**A table of mean nearest-neighbour distance and density of states near the Fermi level for crystals of space group Cmm2**

Calculations with PBEsol, carried out in VASP 6.6.1, give the mean nearest-neighbour distance and density of states near the Fermi level of the 9 crystals of space group Cmm2 listed below. The mean atomic mass follows from the chemical formula alone and is not a result of the calculations. It should be kept in mind that such calculations say nothing about whether every one of these crystals can be made. Some exist only on paper.

| crystal | mean nearest-neighbour distance (Å) | mean atomic mass (u) | DOS within 0.2 eV of the Fermi level (states/eV per atom) |
|---|---|---|---|
| Pd5Pt3 | 2.7429 | 139.7 | 2.0 |
| Ta2NbW3 | 2.7407 | 167.7 | 0.7 |
| TiW | 2.6962 | 115.9 | 1.3 |
| AlW | 2.6687 | 105.4 | 0.5 |
| Mg3Sb2As2P2 | 2.6474 | 58.7 | 0.3 |
| AlGa3Bi2As2 | 2.5552 | 100.5 | 0.0 |
| Cu5Ir3 | 2.5516 | 111.8 | 0.7 |
| NbW2MoC4 | 2.1848 | 75.6 | 0.4 |
| In2B2SbP3 | 2.1604 | 58.2 | 0.3 |

Among these crystals, the highest density of states near the Fermi level belongs to Pd5Pt3 (2.0 states/eV per atom) and the lowest density of states near the Fermi level to AlGa3Bi2As2 (0.0 states/eV per atom). In most cases, a crystal with a higher mean atomic mass also has a higher density of states near the Fermi level. For Ta2NbW3 and TiW the tendency does not hold. With 167.7 u, the mean atomic mass of Ta2NbW3 is higher than the 115.9 u of TiW, yet its density of states near the Fermi level, 0.7 states/eV per atom, is lower than 1.3 states/eV per atom.